### Data: Fermi velocity, density and formation energy of crystals that contain bismuth

For each of 7 crystals that contain bismuth, the table gives Fermi velocity, density and formation energy. These are PBEsol results obtained with GPAW.

| crystal | mean Fermi velocity (×10⁵ m/s) | density (g/cm³) | formation energy (eV/atom) |
|---|---|---|---|
| HgPbBi2 (P4/mmm) | 9.80 | 12.0 | 0.040 |
| AuBi3 (P4/mmm) | 10.81 | 11.4 | 0.147 |
| LaLuBiAs (R3m) | 5.86 | 8.7 | −1.172 |
| In2Bi (P-6m2) | 10.09 | 8.7 | 0.022 |
| CaTlBi (half-Heusler) | 6.08 | 7.5 | −0.303 |
| CuBiS2 (Amm2) | 4.42 | 7.1 | −0.168 |
| MgMnBi (half-Heusler) | 2.50 | 7.0 | 0.220 |

Fermi velocity: maximum 10.81 ×10⁵ m/s (AuBi3), minimum 2.50 ×10⁵ m/s (MgMnBi). Density and Fermi velocity tend to rise together: where density is higher, Fermi velocity is mostly higher. The tendency does not hold for HgPbBi2 and AuBi3. Although the density of HgPbBi2 (12.0 g/cm³) is higher than that of AuBi3 (11.4 g/cm³), its Fermi velocity (9.80 ×10⁵ m/s) is lower than that of AuBi3 (10.81 ×10⁵ m/s).